For each of 17 films with (110) faces, we calculated the work function and mean nearest-neighbour distance with LDA, using VASP, and the results are collected in the table below.

| crystal | crystal structure | film | work function (eV) | mean nearest-neighbour distance (Å) |
|---|---|---|---|---|
| VN(110) | zinc blende | 10.8 Å | 4.85 | 1.844 |
| TiN(110) | rock salt | 7.4 Å | 3.41 | 2.000 |
| TaC(110) | zinc blende | 8.4 Å | 4.41 | 2.023 |
| LiInO(110) | P4/mmm | 10.4 Å | 4.25 | 2.066 |
| HfC(110) | rock salt | 11.3 Å | 3.97 | 2.230 |
| Hf3BC2(110) | – | 10 Å, B at the surface | 4.37 | 2.233 |
| FeCo(110) | CsCl type | 3.9 Å | 5.15 | 2.304 |
| CoNiSiSn(110) | P4mm | 4.5 Å | 4.77 | 2.325 |
| AlNi(110) | CsCl type | 6.0 Å | 4.96 | 2.412 |
| Cu(110) | fcc | 6.2 Å | 4.69 | 2.413 |
| RhSb3(110) | Im-3 | 3.3 Å | 4.72 | 2.480 |
| Ti2NiRu(110) | – | 9 Å, Ni at the surface | 4.25 | 2.492 |
| Ti2RhRu(110) | – | 9 Å, Rh at the surface | 4.75 | 2.567 |
| AlIr(110) | CsCl type | 4.2 Å | 5.24 | 2.573 |
| SrSi2(110) | I4_1/amd | 6.1 Å | 3.56 | 2.576 |
| TaMo4(110) | I4/m | 9.9 Å | 4.19 | 2.601 |
| Nb(110) | bcc | 6.9 Å | 4.85 | 2.770 |

- The work function is largest for AlIr(110) (5.24 eV) and smallest for TiN(110) (3.41 eV).
- There is no obvious tendency connecting work function and mean nearest-neighbour distance in this table, so one cannot be used to guess the other.
- In work function, LiInO(110) and TaMo4(110) hardly differ (4.25 eV and 4.19 eV). In mean nearest-neighbour distance, on the other hand, they are clearly different (2.066 Å and 2.601 Å).